Using GPAW 26.7.0 with r2SCAN, the minimum direct gap, density and volume per atom were calculated for 13 crystals of space group I-4m2, and the results are gathered in the table.

```
crystal,minimum direct gap (eV),density (g/cm³),volume per atom (Å³)
Al2InSbAs2,1.137,4.551,26.780
SiGe5,0.744,4.833,22.403
Sc2AlInN4,2.032,5.402,11.056
Y2ScInN4,1.235,6.112,13.368
Y2H2C,1.513,2.951,21.591
AlIn2As2P,1.113,4.735,25.565
ZrHfO4,4.877,6.527,14.151
AlGa2SbP2,0.924,4.205,23.047
Zn3Te2Se,1.630,5.569,26.352
Al2GaSb2As,0.817,4.545,26.923
AlGa2N3,2.910,5.117,11.274
AlIn2SbAs2,0.475,5.145,28.414
Sc2GeTe4,0.508,5.489,29.081
```

Among these crystals, ZrHfO4 has the largest minimum direct gap at 4.877 eV, while AlIn2SbAs2 has the smallest at 0.475 eV. The minimum direct gap and the volume per atom tend to run counter to each other, with a larger minimum direct gap generally accompanied by a smaller volume per atom. Al2InSbAs2 does not fit this tendency: its minimum direct gap is larger than that of SiGe5 (1.137 eV against 0.744 eV), yet its volume per atom is larger (26.780 Å³ against 22.403 Å³). The tendency fails for ZrHfO4 and Sc2AlInN4 too. Here ZrHfO4 is the one with the larger minimum direct gap, 4.877 eV as opposed to 2.032 eV, while its volume per atom is larger than that of Sc2AlInN4 (14.151 Å³ and 11.056 Å³).

Calculations of this kind do not tell us whether all of these crystals can actually be made, and some of them exist only on paper.